Crystals that contain lithium and their minimum direct gap, transverse speed of sound, elastic constant C13 and longitudinal speed of sound

The following table gives the minimum direct gap, transverse speed of sound, elastic constant C13 and longitudinal speed of sound for 18 crystals that contain lithium. Every entry is the result of a PBE calculation performed with VASP.

```
crystal              minimum direct gap (eV)  transverse speed of sound (km/s)  C13 (GPa)  longitudinal speed of sound (km/s)
Li2HgI4 (P-42m)                          1.6                               1.0        9.1                                 1.9
Li3Bi (P6_3/mmc)                         0.8                               2.2        1.8                                 3.4
Na2LiSbI6 (P4/m)                         0.2                               1.1        9.7                                 2.2
LiYTe2 (R3m)                             2.1                               1.0       12.6                                 2.4
BaLi2Se2 (I4/mmm)                        1.7                               2.2       21.3                                 3.9
Li4BrCl3 (R-3m)                          5.1                               2.8       14.6                                 4.7
Li3N (P6/mmm)                            1.3                               5.1        7.1                                 8.8
Li4PbSe2I2 (P4/mmm)                      0.9                               1.6       14.6                                 3.0
CaLiInF6 (P-31c)                         5.4                               2.6       43.3                                 5.0
Li2SnF6 (P-31m)                          5.1                               2.9       39.1                                 5.0
Li2MgPbP2O8 (P-3)                        4.9                               3.3       54.1                                 5.8
LiAgO (I4/mmm)                           1.7                               2.1       39.5                                 4.3
LiInS2 (I-42d)                           2.2                               2.3       32.3                                 4.2
Li3As (P6_3/mmc)                         1.8                               3.5        3.1                                 5.5
NaLiTa2O4 (P-3m1)                        1.6                               3.4       47.5                                 5.7
LiNbMoO6 (R3)                            2.6                               2.3       32.7                                 4.6
Li3PSe4 (I-42m)                          1.9                               1.8       23.2                                 3.5
LiPO2 (R-3m)                             1.5                               4.3       47.8                                 7.8
```

The longitudinal speed of sound ranges from 1.9 km/s for Li2HgI4 to 8.8 km/s for Li3N. Looking down the table, I see that the crystals with a higher longitudinal speed of sound mostly show a higher transverse speed of sound too. I note an exception in Li2MgPbP2O8 and Li3As. Although Li2MgPbP2O8 has a higher longitudinal speed of sound (5.8 km/s) than Li3As (5.5 km/s), its transverse speed of sound of 3.3 km/s is lower than the 3.5 km/s found for Li3As.